Calculations with MACE-MPA-0 in MACE 0.3.16 yield the elastic constant C11, Young's modulus and minimum optical phonon frequency of 13 crystals of space group P4/mmm that contain palladium, which the table collects.

| crystal | C11 (GPa) | Young's modulus (GPa) | min. optical phonon at Γ (cm⁻¹) |
|---|---|---|---|
| Fe6Pd5Pt | 307 | 197.8 | 42 |
| NiPdSi4 | 175 | 63.6 | 46 |
| Ti4CuPd | 130 | 54.7 | 58 |
| Fe5Co2Pd3 | 246 | 166.4 | 60 |
| Al2Pd9Ge | 197 | 151.5 | 61 |
| Co2PdIrSi8 | 227 | 104.7 | 67 |
| Fe6CoPd5 | 221 | 184.4 | 81 |
| MnCoPd6 | 198 | 161.9 | 91 |
| TiFePd6 | 252 | 208.0 | 97 |
| Fe2Co2NiPd | 185 | 146.5 | 107 |
| Fe9NiPd2 | 291 | 160.6 | 108 |
| FeNi5PdRe | 282 | 236.4 | 108 |
| FePd | 293 | 192.4 | 158 |

The highest elastic constant C11 in the table belongs to Fe6Pd5Pt, the lowest elastic constant C11 to Ti4CuPd. Crystals with a higher Young's modulus tend to have a higher elastic constant C11 as well, though not without exception.

Compare Fe6CoPd5 and Fe9NiPd2: the first has the higher Young's modulus, 184.4 GPa against 160.6 GPa, but its elastic constant C11 is lower, 221 GPa against 291 GPa. Taking the 8 crystals that contain iron as a group, their mean elastic constant C11 is 260 GPa, against 185 GPa for all others. A nearly equal Young's modulus, 161.9 GPa for MnCoPd6 and 160.6 GPa for Fe9NiPd2, does not mean a similar elastic constant C11. The values are 198 GPa and 291 GPa.